**Table of volume per atom and density for crystals with the rock-salt structure that contain chlorine**

Calculations with PBE+D3(BJ), performed in VASP, provide the volume per atom and density of the 8 crystals with the rock-salt structure that contain chlorine tabulated below. Unlike the other columns, the mean atomic mass is derived from the formula alone and not from the calculations.

| crystal | volume per atom (Å³) | mean atomic mass (u) | density (g/cm³) |
|---|---|---|---|
| LiCl | 15.9 | 21.2 | 2.212 |
| AgCl | 20.9 | 71.7 | 5.704 |
| NaCl | 21.8 | 29.2 | 2.225 |
| AlCl | 29.9 | 31.2 | 1.735 |
| KCl | 30.8 | 37.3 | 2.012 |
| TlCl | 33.7 | 119.9 | 5.910 |
| RbCl | 35.8 | 60.5 | 2.808 |
| CsCl | 42.3 | 84.2 | 3.307 |

In general, the mean atomic mass is higher where the volume per atom is larger. A counterexample is provided by AlCl and AgCl. The former has the larger volume per atom, 29.9 Å³ as opposed to 20.9 Å³, but the lower mean atomic mass, 31.2 u as opposed to 71.7 u. The series LiCl 15.9 Å³, NaCl 21.8 Å³, KCl 30.8 Å³, RbCl 35.8 Å³, CsCl 42.3 Å³ replaces one element by successive members further down the same group. The volume per atom increases with every step. The largest volume per atom in the table belongs to CsCl (42.3 Å³), whereas the smallest volume per atom is found for LiCl (15.9 Å³).